Computed outward shift of the neighbours, gap between filled and empty levels, maximum shift of a host atom and defect formation energy for point defects in crystals that contain cadmium

For 6 point defects in crystals that contain cadmium, the table gives the outward shift of the neighbours, gap between filled and empty levels, maximum shift of a host atom and defect formation energy obtained from PBEsol calculations in Quantum ESPRESSO 7.5.

```
crystal  crystal structure                                                defect  mean outward shift of neighbours (Å)  gap between filled and empty levels (eV)  max. shift of a host atom (Å)  defect formation energy (eV)
ZrCdN2                R-3m                   Cd-on-Zr antisite, cell of 28 atoms                                 0.160                                     0.000                          0.161                          7.37
CaCdF4                R-3m                   Cd-on-Ca antisite, cell of 24 atoms                                 0.000                                     3.853                          0.004                          5.40
CaCdO2              P4/mmm                   Cd-on-Ca antisite, cell of 32 atoms                                 0.006                                     0.288                          0.024                          4.02
Cd2TeSe               P3m1  Cd vacancy (next to 3 Se and 1 Te), cell of 35 atoms                                -0.165                                     0.000                          0.371                          2.57
Cd5HgS6               P3m1     Hg-on-Cd antisite (site 4 of 5), cell of 36 atoms                                 0.018                                     0.512                          0.022                          0.92
Cd2SeS                 R3m                    Se-on-S antisite, cell of 28 atoms                                 0.087                                     0.577                          0.089                          0.12
```

In general, a larger maximum shift of a host atom goes with a smaller gap between filled and empty levels in this table. With a maximum shift of a host atom of 0.089 Å, the Se-on-S antisite in Cd2SeS exceeds the Cd-on-Ca antisite in CaCdO2 (0.024 Å) in this respect, yet the gap between filled and empty levels of the Se-on-S antisite in Cd2SeS, 0.577 eV, is larger than that of the Cd-on-Ca antisite in CaCdO2, 0.288 eV.

For the defects, which are neutral, the energies assume that atoms are exchanged with the pure elements.